## Effective electron mass and longitudinal speed of sound of crystals of two elements

The numbers below are calculated, not measured. They give effective electron mass and longitudinal speed of sound for 17 crystals of two elements, from r2SCAN runs in GPAW.

```json
[
  {"crystal": "GaAs (zinc blende)", "electron mass (mₑ)": 0.05, "longitudinal speed of sound (km/s)": 5.1},
  {"crystal": "GaAs (wurtzite)", "electron mass (mₑ)": 0.05, "longitudinal speed of sound (km/s)": 5.1},
  {"crystal": "InP (zinc blende)", "electron mass (mₑ)": 0.07, "longitudinal speed of sound (km/s)": 4.9},
  {"crystal": "SnC (zinc blende)", "electron mass (mₑ)": 0.09, "longitudinal speed of sound (km/s)": 6.2},
  {"crystal": "CdSe (zinc blende)", "electron mass (mₑ)": 0.09, "longitudinal speed of sound (km/s)": 3.6},
  {"crystal": "SnC (P6_3mc)", "electron mass (mₑ)": 0.10, "longitudinal speed of sound (km/s)": 6.3},
  {"crystal": "ZnSe (zinc blende)", "electron mass (mₑ)": 0.13, "longitudinal speed of sound (km/s)": 4.5},
  {"crystal": "PbS (rock salt)", "electron mass (mₑ)": 0.17, "longitudinal speed of sound (km/s)": 3.7},
  {"crystal": "MgSe (wurtzite)", "electron mass (mₑ)": 0.22, "longitudinal speed of sound (km/s)": 4.7},
  {"crystal": "Mg2Si (antifluorite)", "electron mass (mₑ)": 0.25, "longitudinal speed of sound (km/s)": 8.0},
  {"crystal": "CsAu (CsCl type)", "electron mass (mₑ)": 0.26, "longitudinal speed of sound (km/s)": 1.9},
  {"crystal": "SiGe (wurtzite)", "electron mass (mₑ)": 0.28, "longitudinal speed of sound (km/s)": 6.6},
  {"crystal": "BeSe (zinc blende)", "electron mass (mₑ)": 0.35, "longitudinal speed of sound (km/s)": 6.1},
  {"crystal": "BaTe (rock salt)", "electron mass (mₑ)": 0.37, "longitudinal speed of sound (km/s)": 3.3},
  {"crystal": "BeSe (wurtzite)", "electron mass (mₑ)": 0.39, "longitudinal speed of sound (km/s)": 6.1},
  {"crystal": "SrSe (rock salt)", "electron mass (mₑ)": 0.39, "longitudinal speed of sound (km/s)": 4.4},
  {"crystal": "Li2S (antifluorite)", "electron mass (mₑ)": 0.40, "longitudinal speed of sound (km/s)": 7.3}
]
```

I looked for a relation between longitudinal speed of sound and effective electron mass. In this table there isn't a clear one.